Calculated maximum shift of a host atom and maximum atomic spin moment of point defects in crystals that contain fluorine

This entry collects maximum shift of a host atom and maximum atomic spin moment for 7 point defects in crystals that contain fluorine. The values come from PBE calculations carried out in VASP 6.6.1.

| crystal | crystal structure | defect | max. shift of a host atom (Å) | max. spin moment of an atom (μB) |
|---|---|---|---|---|
| Na5LiF6 | P-3m1 | F vacancy (site 2 of 3), cell of 35 atoms | 0.066 | 0.02 |
| CsRbGeF6 | F-43m | Cs vacancy, cell of 35 atoms | 0.062 | 0.04 |
| CdF2 | fluorite | Cd vacancy, cell of 23 atoms | 0.211 | 0.14 |
| Ba2Zr2N3F3 | P-4m2 | F vacancy (4-fold site), cell of 29 atoms | 0.157 | 0.14 |
| K2NiF4 | I4/mmm | Ni vacancy, cell of 27 atoms | 0.391 | 1.35 |
| Fe4O3F5 | Amm2 | O vacancy (site 3 of 3), cell of 23 atoms | 0.516 | 3.64 |
| MgMnF4 | Cmmm | F vacancy (next to 1 Mg and 2 Mn), cell of 23 atoms | 0.169 | 4.58 |

- There is a broad tendency for the maximum shift of a host atom and the maximum atomic spin moment to rise together, with some exceptions.
- The Ni vacancy in K2NiF4 does not follow this pattern: its maximum shift of a host atom is larger than that of the F vacancy in MgMnF4 (0.391 Å against 0.169 Å), yet its maximum atomic spin moment is smaller (1.35 μB against 4.58 μB).
- The F vacancy in MgMnF4 has the largest maximum atomic spin moment in the table, at 4.58 μB, while the F vacancy in Na5LiF6 has the smallest, at 0.02 μB.